Comparing effective electron mass and band gap across crystals that contain tungsten

This table gives calculated effective electron mass and band gap for 13 crystals that contain tungsten. All values come from GLLB-SC calculations that we run in GPAW. We first relax all structures with rev-vdW-DF2 and then carry out the calculations on them.

\begin{tabular}{lrrr}
\hline
crystal & structure & electron mass (mₑ) & band gap (eV) \\
\hline
W2Mo2Te5S3 & Pm & 0.55 & 0.30 \\
W2Te3Se & P-6m2 & 0.44 & 0.44 \\
WMo3Te3Se5 & P3m1 & 0.70 & 0.65 \\
W3MoTe3Se5 & P3m1 & 0.47 & 0.80 \\
W4Te7Se & P3m1 & 0.50 & 0.86 \\
WMoTe3S & Pm & 0.63 & 0.88 \\
WMoTe3Se & Pmm2 & 0.59 & 0.96 \\
W2Mo2Te6SeS & Pm & 0.56 & 1.01 \\
W4Te7S & Pm & 0.54 & 1.02 \\
WMoTeSe3 & P3m1 & 0.72 & 1.04 \\
WMoTe4 & P-3m1 & 0.50 & 1.05 \\
WMoTe3Se & Pm & 0.55 & 1.13 \\
WMoSe4 & P-6m2 & 0.55 & 1.42 \\
\hline
\end{tabular}

The band gap does not follow the effective electron mass in any clear way here. W2Mo2Te5S3 and W4Te7S have nearly the same effective electron mass (0.55 mₑ and 0.54 mₑ), but their band gaps differ clearly (0.30 eV and 1.02 eV). Of all the crystals here, WMoSe4 shows the largest band gap, at 1.42 eV, while W2Mo2Te5S3 shows the smallest band gap, at 0.30 eV. Calculations of this kind do not show whether all of these crystals can be made, and some of them exist only on paper.